Each row holds one of 8 crystals of space group P-42m. The columns give the mean nearest-neighbour distance, birefringence, electronic permittivity and static permittivity, calculated with PBEsol in VASP.

\begin{tabular}{lrrrr}
\hline
crystal & mean nearest-neighbour distance (Å) & birefringence, extraordinary less ordinary index & electronic relative permittivity & static relative permittivity \\
\hline
AlGaB2N4 & 1.697 & 0.048 & 5.175 & 10 \\
ScAl2GaN4 & 1.938 & 0.015 & 5.705 & 10 \\
ScAl2InN4 & 1.968 & 0.061 & 6.010 & 11 \\
ScAlGa2N4 & 1.942 & -0.022 & 6.005 & 11 \\
YAl2GaN4 & 1.970 & 0.035 & 6.039 & 11 \\
ScAl2BN4 & 1.768 & -0.071 & 6.134 & 13 \\
Zr3HfO8 & 2.066 & -0.120 & 5.482 & 54 \\
ZrHf3O8 & 2.057 & -0.110 & 5.251 & 61 \\
\hline
\end{tabular}

Zr3HfO8 has the largest mean nearest-neighbour distance, with 2.066 Å. AlGaB2N4 has the smallest, with 1.697 Å. The mean nearest-neighbour distance and the static permittivity tend to rise together. Where the mean nearest-neighbour distance is larger, the static permittivity is mostly higher too. ScAl2InN4 and ScAl2BN4 go against this tendency. ScAl2InN4 has the larger mean nearest-neighbour distance of the two (1.968 Å against 1.768 Å). Yet its static permittivity is lower (11 against 13).